Calculated values of the elastic constant C12, shear modulus, maximum zone-centre phonon frequency without LO shift and minimum optical phonon frequency are given below for 13 crystals of space group P-4m2. They were obtained with SevenNet-l3i5, using SevenNet 0.13.0.

```
crystal	C12 (GPa)	shear modulus (GPa)	max. phonon at Γ, no LO shift (cm⁻¹)	min. optical phonon at Γ (cm⁻¹)
In3AgP2Te2	24.0	18.61	315.1	29
Ga4BiSb3	9.2	16.03	174.5	38
AlInSbP	28.2	23.58	342.4	51
CdPbP2	25.7	20.45	270.1	53
NbCo3Cu3Ru	186.8	46.66	240.8	61
Cu2BrN	70.5	7.75	526.3	63
GeSn2C	65.1	14.74	404.7	73
FeCoNi3Pt3	227.3	85.34	275.1	78
Al2SbAs	35.6	22.73	329.9	83
GaAlAs2	31.9	29.52	333.1	94
Co3Ni3Ru2	202.9	104.13	293.7	126
MnCo4Ni3	133.8	89.09	280.8	129
VCo2MoSi2	152.7	47.63	395.6	136
```

Of all entries, the minimum optical phonon frequency of VCo2MoSi2 is the highest, with 136 cm⁻¹. The minimum optical phonon frequency of In3AgP2Te2 is the lowest, with 29 cm⁻¹. The minimum optical phonon frequency tends to be higher where the elastic constant C12 is higher. An exception is provided by NbCo3Cu3Ru and GaAlAs2. The elastic constant C12 is higher for NbCo3Cu3Ru, at 186.8 GPa compared with 31.9 GPa, yet the minimum optical phonon frequency of NbCo3Cu3Ru is lower, at 61 cm⁻¹ compared with 94 cm⁻¹. A similar exception is presented by FeCoNi3Pt3 relative to MnCo4Ni3. The elastic constant C12 of FeCoNi3Pt3 is higher (227.3 GPa against 133.8 GPa), while its minimum optical phonon frequency is lower, with 78 cm⁻¹ compared with 129 cm⁻¹. The 5 crystals that contain cobalt have a mean minimum optical phonon frequency of 106 cm⁻¹, while the mean for the remaining crystals is 60 cm⁻¹.